### Band gaps of crystals of space group Imm2 that contain phosphorus from calculation

We calculated the band gaps of 9 crystals of space group Imm2 that contain phosphorus with GLLB-SC, using GPAW 26.7.0, and collect the results in the table below. All calculations were performed on structures that had previously been relaxed with PBEsol. The mean atomic mass is determined by the composition and is therefore not an outcome of the calculations.

```
crystal,mean atomic mass (u),band gap (eV)
Ga2InAsP2,65,1.468
GaIn4P5,68,1.608
Ga3As2P,65,1.635
GaIn2P3,65,1.766
AlGa2As2P,58,2.000
Al2InAsP2,51,2.218
Ga3AsP2,58,2.236
Al2GaAs2P,51,2.470
Al3AsP2,36,2.580
```

Of all entries, the band gap is largest for Al3AsP2, at 2.580 eV, and smallest for Ga2InAsP2, at 1.468 eV. For the majority of entries, a crystal whose mean atomic mass is higher than that of another has a smaller band gap. This trend is not without exceptions. GaIn4P5 has a higher mean atomic mass than Ga2InAsP2 (68 u against 65 u), yet its band gap is larger (1.608 eV against 1.468 eV). The 4 crystals that contain aluminium have a mean band gap of 2.317 eV, compared with 1.743 eV for the remaining crystals. These results do not indicate whether each crystal can be prepared, and some of the structures exist only on paper.